For 12 crystals that contain lead, the transverse speed of sound, Young's modulus and elastic constant C11 were calculated with CHGNet 0.3.0 using the chgnet package, and the results are given below.

| crystal | structure | transverse speed of sound (km/s) | Young's modulus (GPa) | C11 (GPa) |
|---|---|---|---|---|
| Pb3Te2Se | P-3m1 | 0.6 | 8.9 | 35 |
| LiPb | CsCl type | 0.7 | 12.1 | 33 |
| PbSe | rock salt | 0.7 | 12.1 | 41 |
| PbTe | rock salt | 0.8 | 12.9 | 41 |
| Ti3WPb3O12 | R3 | 1.1 | 19.9 | 46 |
| LaPb3 | Cu3Au type | 1.0 | 30.2 | 53 |
| Sr2MnPbO6 | P-3m1 | 1.5 | 35.8 | 96 |
| TiRu2PbO6 | R3 | 1.7 | 65.5 | 210 |
| Ba2PbO4 | I4/mmm | 2.1 | 85.2 | 137 |
| ZrFe2PbO6 | R3 | 2.2 | 91.4 | 185 |
| NbPbNO2 | P4/mmm | 2.7 | 159.2 | 276 |
| VPbNO2 | P4/mmm | 2.9 | 185.9 | 229 |

Crystals with a higher transverse speed of sound mostly have a higher Young's modulus as well. Compared with LaPb3, Ti3WPb3O12 has a higher transverse speed of sound (1.1 km/s against 1.0 km/s) but a lower Young's modulus (19.9 GPa against 30.2 GPa), which runs against the trend. Grouping the crystals shows that the 7 which contain oxygen reach a mean Young's modulus of 91.8 GPa, against 15.2 GPa for the others. The highest Young's modulus belongs to VPbNO2, at 185.9 GPa, while Pb3Te2Se has the lowest, at 8.9 GPa. Calculations of this kind cannot tell whether every crystal in this list can actually be made. Some are known only on paper.